UPET calculations at the PET-OMAD-S level supplied the formation energy, density and volume per atom of the 9 crystals that contain lead collected here. One column stands apart: the mean atomic mass follows from the composition, not from the calculations.

| crystal | structure | formation energy (eV/atom) | density (g/cm³) | volume per atom (Å³) | mean atomic mass (u) |
|---|---|---|---|---|---|
| Mg4PbSe2S3 | I4mm | −1.1590 | 4.34 | 21.4 | 55.85 |
| Li2SnPbTe4 | I-4 | −0.4190 | 4.99 | 35.3 | 106.27 |
| Zn3PbS4 | R3m | −0.6542 | 5.00 | 22.1 | 66.45 |
| Sc3PbS4 | Pm-3m | −1.4432 | 5.04 | 19.4 | 58.79 |
| Al3Pb | Cu3Au type | 0.2780 | 5.85 | 20.4 | 72.04 |
| MgPb3Se4 | Pm-3m | −0.6384 | 7.45 | 26.8 | 120.22 |
| Pb3SeS2 | Cmmm | −0.5351 | 7.94 | 26.6 | 127.45 |
| PbTe | NiAs type | −0.3379 | 8.18 | 34.0 | 167.40 |
| SrPb2 | CdI2 type | −0.3900 | 8.22 | 33.8 | 167.34 |

Sc3PbS4 has the smallest volume per atom in the set, 19.4 Å³, while that of Li2SnPbTe4 is the largest, at 35.3 Å³. Where the volume per atom is larger, the mean atomic mass is usually higher too. The rule does not hold for every pair. Li2SnPbTe4 has a larger volume per atom than Pb3SeS2 (35.3 Å³ against 26.6 Å³), yet a lower mean atomic mass (106.27 u against 127.45 u). Splitting the table helps: the 4 entries that contain sulfur average 22.4 Å³ in volume per atom, the remaining ones 30.1 Å³.